## Computed mean nearest-neighbour distance and density of crystals of space group P-62m that contain silicon

Using UPET with PET-OMAD-S, we calculated the mean nearest-neighbour distance and density of 8 crystals of space group P-62m that contain silicon. Here are the numbers. The mean atomic mass in the table comes straight from the formula, not from the calculations.

| crystal | mean nearest-neighbour distance (Å) | mean atomic mass (u) | density (g/cm³) |
|---|---|---|---|
| PdPtSi | 2.4362 | 110 | 12.87 |
| Pt6Si2Sn | 2.4754 | 149 | 16.08 |
| V10Si3Sn3 | 2.4474 | 59 | 6.72 |
| HfOsSi | 2.5571 | 132 | 14.26 |
| Pt6Si2Ge | 2.4319 | 144 | 16.37 |
| HfMoSi | 2.6065 | 101 | 10.38 |
| Ti6Si2B | 2.4790 | 39 | 4.58 |
| Pt6Si2Pb | 2.5009 | 159 | 16.66 |

For the mean nearest-neighbour distance, the range runs from 2.4319 Å for Pt6Si2Ge up to 2.6065 Å for HfMoSi. The density and the mean nearest-neighbour distance appear unrelated in this table, at least in any clear way. We can follow one group of the periodic table in the series Pt6Si2Ge 2.4319 Å, Pt6Si2Sn 2.4754 Å, Pt6Si2Pb 2.5009 Å. With each step down, the mean nearest-neighbour distance rises.